Calculated density, mean nearest-neighbour distance and maximum zone-centre phonon frequency without LO shift for crystals of two elements

This table contains calculated values of density, mean nearest-neighbour distance and maximum zone-centre phonon frequency without LO shift for 10 crystals of two elements. The calculations used PW91 and were carried out in SIESTA. Unlike the other quantities, the mean atomic mass requires no calculation of the crystal. It is fixed by the formula.

\begin{tabular}{lrrrrr}
\hline
crystal & structure & density (g/cm³) & mean nearest-neighbour distance (Å) & mean atomic mass (u) & max. phonon at Γ, no LO shift (cm⁻¹) \\
\hline
SiO2 & rutile & 4.1 & 1.782 & 20.0 & 913.7 \\
BN & wurtzite & 3.4 & 1.571 & 12.4 & 1122.1 \\
MoSi2 & P6\_222 & 6.2 & 2.578 & 50.7 & 412.8 \\
Mg2Si & antifluorite & 1.9 & 2.771 & 25.6 & 279.4 \\
GaIr & CsCl type & 15.0 & 2.660 & 131.0 & 169.0 \\
InN & wurtzite & 6.5 & 2.202 & 64.4 & 528.2 \\
Mg2Ge & antifluorite & 3.0 & 2.792 & 40.4 & 249.2 \\
AgP2 & P2\_1/c & 4.8 & 2.322 & 56.6 & 457.5 \\
Y2O3 & P-3m1 & 5.4 & 2.283 & 45.2 & 495.9 \\
CrN & rock salt & 6.0 & 2.085 & 33.0 & 192.8 \\
\hline
\end{tabular}

Density ranges from 1.9 g/cm³ for Mg2Si to 15.0 g/cm³ for GaIr. Crystals with a higher mean atomic mass mostly have a higher density as well. Mg2Si and BN deviate from this tendency. Mg2Si has the higher mean atomic mass of the two (25.6 u against 12.4 u), yet its density is lower than that of BN (1.9 g/cm³ against 3.4 g/cm³). Mg2Si has the heavier atoms, yet the lower density. This follows from its volume per atom of 21.8 Å³, compared with 6.0 Å³ for BN: the gain in volume exceeds the gain in mass.